### Computed values of density and volume per atom for crystals of three elements

The table lists the density and volume per atom of 14 crystals of three elements, as calculated with PET-OMat-S in UPET. The column of mean atomic mass requires no calculation, as it is determined by the formula.

| crystal | density (g/cm³) | mean atomic mass (u) | volume per atom (Å³) |
|---|---|---|---|
| MgHg4S5 (I-4m2) | 6.271 | 98.70 | 26.133 |
| VMnAs (P4/nmm) | 7.059 | 60.27 | 14.178 |
| ZrHf3O8 (I-42m) | 9.222 | 62.89 | 11.324 |
| LaClO (P4/nmm) | 5.307 | 63.45 | 19.855 |
| Zn2CdO3 (P3m1) | 5.834 | 48.53 | 13.812 |
| Ga3InSb4 (P3m1) | 5.312 | 101.38 | 31.690 |
| NiPt2Si6 (P-3m1) | 7.356 | 68.60 | 15.484 |
| Nb3CN2 (Immm) | 7.831 | 53.12 | 11.265 |
| Rb2PtGe2 (P-3m1) | 3.917 | 102.26 | 43.352 |
| NaNi4Sb12 (Im-3) | 7.131 | 101.11 | 23.544 |
| BaSnS2 (P2_1/c) | 4.287 | 80.04 | 31.006 |
| Al5GaP6 (Pmm2) | 2.587 | 32.54 | 20.884 |
| LiCuS (half-Heusler) | 3.985 | 34.18 | 14.245 |
| Al4As3P (I-42m) | 3.306 | 45.46 | 22.835 |

The volume per atom ranges from 11.265 Å³ for Nb3CN2 to 43.352 Å³ for Rb2PtGe2. As a general tendency, the mean atomic mass is higher where the volume per atom is larger. An exception is found in Al5GaP6 and ZrHf3O8: although the volume per atom of Al5GaP6 is larger (20.884 Å³ against 11.324 Å³), its mean atomic mass is lower than that of ZrHf3O8 (32.54 u against 62.89 u). The mean volume per atom is 14.997 Å³ for the 3 crystals that contain oxygen and 23.147 Å³ for the others.